**Table of crystals of space group P4/mmm that contain chlorine with their elastic constant C12, density and elastic constant C13**

I calculated the elastic constant C12, density and elastic constant C13 for 9 crystals of space group P4/mmm that contain chlorine with PBE, using VASP, and put the results in the table below. One caveat: these calculations say nothing about whether every crystal here can be made, and some are purely hypothetical.

| crystal | C12 (GPa) | density (g/cm³) | C13 (GPa) |
|---|---|---|---|
| Na2ClF | 20 | 2.226 | 13.6 |
| Ca6AsPCl6 | 14 | 2.445 | 13.8 |
| Ca6SbPCl6 | 12 | 2.511 | 12.4 |
| Li6BrClO2 | 33 | 2.572 | 32.3 |
| Sc2PBrCl2 | 23 | 3.125 | 11.9 |
| CsBaBr2Cl | 4 | 3.170 | 4.3 |
| Mg2CdAsCl3 | 23 | 3.550 | 30.4 |
| Cs2GePbCl6 | 10 | 3.676 | 9.6 |
| LiAgBrCl | 25 | 4.358 | 28.2 |

At the top end for density is LiAgBrCl with 4.358 g/cm³. At the bottom is Na2ClF with 2.226 g/cm³. Comparing the density with the elastic constant C12 across the table, there is no clear pattern. With 3.125 g/cm³ and 3.170 g/cm³, Sc2PBrCl2 and CsBaBr2Cl are almost level in density. Their elastic constant C12 is another matter: 23 GPa against 4 GPa.